### Single layers: electron affinity, effective hole mass and effective electron mass

For 7 single layers, the electron affinity, effective hole mass and effective electron mass were calculated with PBE+D3(BJ), using the unnamed code, and are collected in the table that follows.

| crystal | electron affinity (eV) | hole mass (mₑ) | electron mass (mₑ) |
|---|---|---|---|
| PbI2 | 3.74 | 1.139 | 0.27 |
| ZnGa2S4 | 4.03 | 0.592 | 0.20 |
| ZnCd3Se4 | 4.04 | 0.675 | 0.34 |
| BiSbTe2Se | 4.33 | 0.285 | 0.10 |
| ScSbTe3 | 4.76 | 0.359 | 0.28 |
| PtSnS4 | 4.86 | 0.476 | 0.53 |
| HfS2 | 5.13 | 0.252 | 0.42 |

- Of the crystals in the table, PbI2 has the largest effective hole mass, at 1.139 mₑ, and HfS2 the smallest, at 0.252 mₑ.
- In most cases, the crystals whose effective hole mass is larger are those whose electron affinity is smaller.
- Consider, as a counterexample, PtSnS4 and BiSbTe2Se. The effective hole mass is 0.476 mₑ for PtSnS4 and 0.285 mₑ for BiSbTe2Se, whereas the electron affinity is 4.86 eV and 4.33 eV, so the electron affinity of PtSnS4 is larger despite its larger effective hole mass.